Below are the density of states near the Fermi level, mean nearest-neighbour distance and surface energy of 9 films that contain titanium. All values come from calculations with PBEsol in SIESTA.

```
crystal        crystal structure    film  DOS within 0.2 eV of the Fermi level (states/eV per atom)  mean nearest-neighbour distance (Å)  surface energy (J/m²)
Ti3Ag(0001)             P6_3/mmc   7.2 Å                                                      1.849                                 2.80                  2.036
Ti2CuRu(110)              P4/mmm   6.5 Å                                                      0.981                                 2.56                  2.355
TiNbCu2(110)                P4mm   8.8 Å                                                      0.924                                 2.54                  2.378
TiSi(001)                   Pnma   9.9 Å                                                      0.837                                 2.46                  2.785
TiCu(110)                 P4/nmm   8.8 Å                                                      0.798                                 2.51                  2.292
ZrTiN2(11-20)              P-6m2   7.7 Å                                                      0.570                                 2.07                  2.933
ZrTiSi2(100)              Pmn2_1   5.6 Å                                                      0.542                                 2.49                  2.142
TiVSi4(010)                 Amm2   7.0 Å                                                      0.522                                 2.45                  2.095
TiN(110)               rock salt  10.5 Å                                                      0.449                                 2.05                  3.164
```

The largest mean nearest-neighbour distance belongs to Ti3Ag(0001), at 2.80 Å. The smallest mean nearest-neighbour distance belongs to TiN(110), at 2.05 Å. The density of states near the Fermi level mostly follows the mean nearest-neighbour distance: crystals with a larger mean nearest-neighbour distance generally show a higher density of states near the Fermi level. The trend does not hold for TiCu(110) and TiSi(001). Although TiCu(110) has the larger mean nearest-neighbour distance, 2.51 Å compared with 2.46 Å, its density of states near the Fermi level of 0.798 states/eV per atom is lower than that of TiSi(001), 0.837 states/eV per atom.